## Point defects in crystals that contain phosphorus and their distance to the site's neighbours, maximum gap near the Fermi level and change in volume per atom

The table lists the distance to the site's neighbours, maximum gap near the Fermi level and change in volume per atom of 8 point defects in crystals that contain phosphorus. All values were calculated with PBE in VASP 6.6.1.

| crystal | crystal structure | defect | mean distance to neighbours (Å) | max. gap near the Fermi level (eV) | change in volume (%) |
|---|---|---|---|---|---|
| Al2PN | Cm | O-doped, −2.25% biaxial strain in the (10-10) plane, cell of 32 atoms | 2.0283 | 0.209 | -1.633 |
| Ga7AsP6 | Imm2 | Al-doped, cell of 28 atoms | 2.3857 | 1.318 | -0.016 |
| Al4Sb3P | P-43m | Te-doped, cell of 32 atoms | 2.7630 | 0.807 | 0.262 |
| Al5GaP6 | Cm | Se-doped, cell of 36 atoms | 2.5473 | 1.757 | 0.741 |
| AlP | zinc blende | Hg-doped, cell of 54 atoms | 2.5362 | 1.401 | 0.766 |
| GaInP2 | P3m1 | 11.1% Cd | 2.5814 | 0.461 | 0.890 |
| Ga3In2P5 | Cm | 11.1% Pb | 2.6939 | 0.521 | 3.461 |
| GaP | I-4m2 | 25% Sn, +2.4% biaxial strain in the (001) plane | 2.6266 | 0.762 | 5.424 |

The maximum gap near the Fermi level ranges from 0.209 eV for O-doped Al2PN to 1.757 eV for Se-doped Al5GaP6. No clear tendency connects the change in volume per atom with the maximum gap near the Fermi level in these crystals.